This entry covers 6 crystals of space group P-4m2. Their bulk modulus and transverse speed of sound were calculated with PBEsol+D3(BJ), using GPAW.

| crystal | bulk modulus (GPa) | transverse speed of sound (km/s) |
|---|---|---|
| Hg2SeS | 60.8 | 1.246 |
| B2SbAs | 126.8 | 4.233 |
| Cd2SeS | 62.2 | 1.683 |
| TlCuS2 | 74.5 | 1.804 |
| B2AsP | 161.8 | 5.862 |
| GaInN2 | 171.8 | 3.272 |

Of all entries, GaInN2 shows the highest bulk modulus (171.8 GPa). The lowest bulk modulus belongs to Hg2SeS (60.8 GPa). Sorting by bulk modulus roughly sorts by transverse speed of sound in the same direction. The match is not exact. Compare GaInN2 with B2SbAs. The bulk modulus of GaInN2 is higher, at 171.8 GPa versus 126.8 GPa. Its transverse speed of sound, at 3.272 km/s versus 4.233 km/s, is lower all the same.